This entry gives the calculated change in volume per atom and distance to the site's neighbours for 8 point defects in crystals that contain sulfur, obtained with PBEsol in VASP 6.6.1.

| crystal | crystal structure | defect | change in volume (%) | mean distance to neighbours (Å) |
|---|---|---|---|---|
| CsCu4S3 | P4/mmm | 16.7% Cl | 4.644 | 2.695 |
| Zn5Te2Se2S | Imm2 | 20% Ga | 2.000 | 2.461 |
| Zn6TeS5 | P3m1 | Cl-doped, cell of 48 atoms | 1.465 | 2.533 |
| LaSO | Cmce | 12.5% Cl | 0.702 | 2.732 |
| MnS | rock salt | 6.25% Cr | -0.073 | 2.427 |
| Mg6ZnS7 | R-3m | 5.56% Al | -0.095 | 2.492 |
| SrSnS3 | Pnma | 25% In | -0.099 | 2.625 |
| InS | Pnnm | 12.5% Cd | -6.479 | 2.717 |

Of all entries, CsCu4S3 with 16.7% Cl has the largest change in volume per atom (4.644 %) and InS with 12.5% Cd the smallest change in volume per atom (-6.479 %). Knowing the distance to the site's neighbours of a crystal here says little about its change in volume per atom.